**Computed maximum zone-centre phonon frequency without LO shift and entropy at 298 K of crystals that contain indium**

The table lists maximum zone-centre phonon frequency without LO shift and entropy at 298 K for 11 crystals that contain indium. We compute every value with PBEsol, running VASP 6.6.1.

| crystal | max. phonon at Γ, no LO shift (cm⁻¹) | entropy at 298 K (J/(K·mol of atoms)) |
|---|---|---|
| VInO4 (Cmcm) | 932.7 | 19.68 |
| Sc3InN4 (I4/mmm) | 525.1 | 17.91 |
| ScInN2 (P4/mmm) | 507.2 | 20.64 |
| Li2InRh (F-43m) | 395.3 | 28.85 |
| AlIn3As4 (P-4m2) | 339.2 | 36.26 |
| LiIn2Pt (Heusler) | 306.1 | 38.53 |
| In4SbP3 (P-43m) | 296.0 | 35.56 |
| GaIn3As4 (P-4m2) | 240.4 | 37.80 |
| In3SbAs2 (I-4m2) | 202.8 | 41.11 |
| ScInAu2 (Heusler) | 184.3 | 46.64 |
| AgInTe2 (I-42d) | 164.9 | 47.36 |

If we scan the maximum zone-centre phonon frequency without LO shift column, VInO4 comes out on top and AgInTe2 ends up at the bottom. If we compare any two crystals, the one with the higher maximum zone-centre phonon frequency without LO shift most often has the lower entropy at 298 K. One exception shows up with VInO4 and Sc3InN4: VInO4 has the higher maximum zone-centre phonon frequency without LO shift (932.7 cm⁻¹ against 525.1 cm⁻¹), and still its entropy at 298 K is higher, 19.68 J/(K·mol of atoms) against 17.91 J/(K·mol of atoms).